The 9 films that contain gallium in the following table are characterised by their electron affinity, ionisation energy and band gap, each value being the result of a calculation with HISS in the unnamed plane-wave code. It should be said that the structures were not relaxed in these calculations but had been relaxed beforehand with HSE06.

| crystal | crystal structure | film | electron affinity (eV) | ionisation energy (eV) | band gap (eV) |
|---|---|---|---|---|---|
| Zn2GaNO2(100) | Cmc2_1 | 9.6 Å | 3.0 | 6.74 | 3.7 |
| Al2Ga3SbP4(11-20) | R3m | 3.9 Å | 3.5 | 6.25 | 2.8 |
| Ga2GeTe(110) | I-42d | 8.4 Å | 3.8 | 5.17 | 1.4 |
| Ga2O3(100) | Pbcn | 7.4 Å | 2.9 | 8.07 | 5.1 |
| Ga2In2Te5S(010) | Cm | 4.2 Å | 4.1 | 6.36 | 2.3 |
| GaAg2BS4(100) | I-4 | 8.2 Å | 3.6 | 6.78 | 3.2 |
| SrAlGaSe4(100) | P4/nbm | 11.5 Å | 3.5 | 7.00 | 3.5 |
| GaBiO3(001) | Pcca | 9.9 Å | 2.2 | 5.58 | 3.4 |
| RbGaSbH(11-20) | P3m1 | 6.5 Å | 2.5 | 4.24 | 1.8 |

- The ionisation energy and the band gap tend to go together: where the ionisation energy is higher, the band gap is mostly larger as well.
- A departure from this tendency is seen for Ga2In2Te5S(010) and GaBiO3(001). Of the two, Ga2In2Te5S(010) has the higher ionisation energy, 6.36 eV compared with 5.58 eV, whereas its band gap, 2.3 eV, is smaller than the 3.4 eV of GaBiO3(001).
- Among these crystals the band gap is largest for Ga2O3(100), at 5.1 eV, and smallest for Ga2GeTe(110), at 1.4 eV.